Density, mean nearest-neighbour distance and formation energy for crystals of space group Pmn2_1

This table holds density, mean nearest-neighbour distance and formation energy of 13 crystals of space group Pmn2_1. None of it is measured. I calculated everything with PET-OMat-S in UPET. I took the mean atomic mass from the formula, not from the calculations.

| crystal | density (g/cm³) | mean nearest-neighbour distance (Å) | formation energy (eV/atom) | mean atomic mass (u) |
|---|---|---|---|---|
| Sr4PdPb | 4.9 | 3.2576 | −0.4477 | 110.7 |
| Ag2PdSn | 10.1 | 2.8849 | −0.1945 | 110.2 |
| Cd2SeS | 5.0 | 2.5995 | −0.6314 | 84.0 |
| Ga2CoCu | 8.3 | 2.5071 | −0.1206 | 65.5 |
| HfMnSi2 | 8.4 | 2.4667 | −0.5224 | 72.4 |
| NiPtGe2 | 10.7 | 2.4565 | −0.3592 | 99.8 |
| HfNiSiGe | 9.1 | 2.4532 | −0.4178 | 84.5 |
| PdPtSi2 | 9.8 | 2.4396 | −0.6057 | 89.4 |
| Fe4Co2SiGe | 8.1 | 2.4272 | −0.2675 | 55.2 |
| CoSbS | 6.8 | 2.3566 | −0.3563 | 70.9 |
| RuGeS | 7.0 | 2.3533 | −0.4208 | 68.6 |
| Ga2AsN | 5.6 | 2.0952 | −0.2101 | 57.1 |
| HfVB2 | 9.4 | 2.0903 | −0.7002 | 62.8 |

Of all entries, Ga2CoCu has the highest formation energy (−0.1206 eV/atom) and HfVB2 the lowest (−0.7002 eV/atom). Sorting by formation energy gives no clear order in the mean atomic mass. For NiPtGe2 and CoSbS the formation energy is almost equal (−0.3592 eV/atom, −0.3563 eV/atom). Their mean atomic masses differ clearly, 99.8 u and 70.9 u. Mean formation energy: −0.2481 eV/atom for the 3 crystals that contain cobalt, −0.4510 eV/atom for the rest.